### Comparing product of resistivity and mean free path, density of states near the Fermi level and c-axis Drude plasma energy among crystals of three elements

Below, 7 crystals of three elements are compared by their product of resistivity and mean free path, density of states near the Fermi level and c-axis Drude plasma energy, each calculated with PBEsol as implemented in VASP 6.6.1.

| crystal | resistivity × mean free path (×10⁻¹⁶ Ω m²) | DOS within 0.2 eV of the Fermi level (states/eV per atom) | c-axis Drude plasma energy (eV) |
|---|---|---|---|
| AlCuRh2 (P4/mmm) | 7.99 | 1.0 | 5.15 |
| Ti2AlN (R-3m) | 15.64 | 0.5 | 3.69 |
| NiIr2Ru (P3m1) | 5.36 | 1.2 | 6.22 |
| CoNi2Ru (R-3m) | 5.27 | 1.4 | 4.88 |
| Ti2CuRu (P4mm) | 9.68 | 0.9 | 4.44 |
| Ag2PdH2 (I4/mmm) | 15.30 | 0.2 | 4.02 |
| Al3Cu2Rh (P4/mmm) | 11.52 | 0.4 | 4.79 |

Among these crystals, CoNi2Ru has the highest density of states near the Fermi level at 1.4 states/eV per atom, while Ag2PdH2 has the lowest at 0.2 states/eV per atom. Broadly, crystals with a higher density of states near the Fermi level tend to have a smaller product of resistivity and mean free path. Still, there are departures from the trend, such as Ti2AlN and Ag2PdH2. Here Ti2AlN has the higher density of states near the Fermi level, at 0.5 states/eV per atom against 0.2 states/eV per atom, while its product of resistivity and mean free path is larger, at 15.64 ×10⁻¹⁶ Ω m² against 15.30 ×10⁻¹⁶ Ω m². Of the crystals in the table, 3 contain ruthenium. Their mean density of states near the Fermi level is 1.2 states/eV per atom, against 0.5 states/eV per atom for the others.